## Computed net spin moments per atom of crystals of three elements

This record gives calculated net spin moments per atom for 12 crystals of three elements. The calculations were run in SIESTA 5.4.2 with LDA. Structural relaxation had been done separately, with PBEsol. Unlike the other columns, the mean atomic mass came directly from the composition.

```
crystal                mean atomic mass (u)  net moment per atom (μB)
LiMnS2 (C2/m)                            31                      0.00
Cr2FeO4 (spinel)                         32                      0.28
NbVO4 (Cmmm)                             35                      0.30
NbVO4 (I-4m2)                            35                      0.30
Zn2Cu3O5 (R-3m)                          40                      0.00
Fe5SnN6 (C2/m)                           40                      1.01
AlCo2Ni (Pmmm)                           51                      0.60
Co4Ni2Ru (Cm)                            65                      0.91
Co9Ni2Pt (P4/mmm)                        70                      1.33
MnAlRu2 (Heusler)                        71                      0.00
AlCoPt (half-Heusler)                    94                      0.56
NiCu2Pt (F-43m)                          95                      0.10
```

A mean net spin moment per atom of 0.85 μB was found for the 4 crystals that contain cobalt, compared with 0.25 μB for the remainder. No clear relation between the net spin moment per atom and the mean atomic mass was found in this table.